Sheets that contain boron: energy above the bulk, ionisation energy and layer spacing

The table lists the energy above the bulk, ionisation energy and layer spacing of 8 sheets that contain boron, calculated with rev-vdW-DF2 in VASP.

| crystal | form | energy above the bulk (J/m²) | ionisation energy (eV) | layer spacing (Å) |
|---|---|---|---|---|
| B2SeC | 3 layers | 0.441 | 4.1 | 5.933 |
| B2AsN | 2 layers | 0.300 | 5.4 | 4.476 |
| BAs | 2 layers | 0.333 | 5.2 | 3.694 |
| BP | 2 layers | 0.376 | 5.4 | 3.579 |
| B3P2N | 2 layers | 0.403 | 4.7 | 3.454 |
| BN | 2 layers | 0.381 | 5.9 | 3.282 |
| InB2N3 | 3 layers | 0.431 | 5.6 | 3.200 |
| B2O3 | 4 layers | 0.285 | 7.3 | 3.038 |

- The highest ionisation energy in the table is found for B2O3, with 7.3 eV. The lowest ionisation energy is that of B2SeC, with 4.1 eV.
- A larger layer spacing is mostly accompanied by a lower ionisation energy in this table.
- B2AsN and B3P2N do not follow this trend. B2AsN has the larger layer spacing (4.476 Å against 3.454 Å), but its ionisation energy is higher (5.4 eV against 4.7 eV).